## Mean nearest-neighbour distance and minimum direct gap of films that contain titanium

For 8 films that contain titanium, the mean nearest-neighbour distance and minimum direct gap given below were obtained from r2SCAN+D3(BJ)-ATM calculations performed with the unnamed code.

```
crystal               crystal structure                    film  mean nearest-neighbour distance (Å)  minimum direct gap (eV)
TiO2(101)                      I4_1/amd                   3.5 Å                                1.828                    3.804
SrCaTi2O6(100)                        –   8 Å, O at the surface                                1.989                    2.856
Sr2ZrTiO6(100)                     I4/m                   8.3 Å                                2.044                    3.377
Li2TiF6(001)                   P4_2/mnm                   9.1 Å                                1.878                    5.249
Sr3Ca3Ti6S4O14(100)                   –   8 Å, S at the surface                                2.068                    1.691
Sr3Ca3Ti6Se4O14(100)                  –  8 Å, Se at the surface                                2.086                    1.185
SrTiO3(100)                      I4/mcm                   8.3 Å                                1.995                    2.848
TiZnO3(10-11)                       R-3                  16.7 Å                                1.875                    3.298
```

- The minimum direct gap ranges from 1.185 eV for Sr3Ca3Ti6Se4O14(100) to 5.249 eV for Li2TiF6(001).
- The minimum direct gap tends to be smaller where the mean nearest-neighbour distance is larger, although the trend is not strict.
- An exception is Sr2ZrTiO6(100): its mean nearest-neighbour distance (2.044 Å) is larger than that of SrCaTi2O6(100) (1.989 Å), yet its minimum direct gap (3.377 eV) is larger than that of SrCaTi2O6(100) (2.856 eV).
- The mean nearest-neighbour distance of Li2TiF6(001) (1.878 Å) is close to that of TiZnO3(10-11) (1.875 Å), whereas the minimum direct gap is clearly different, 5.249 eV against 3.298 eV.
- The 3 crystals that contain calcium have a mean minimum direct gap of 1.911 eV, compared with 3.715 eV for the remainder.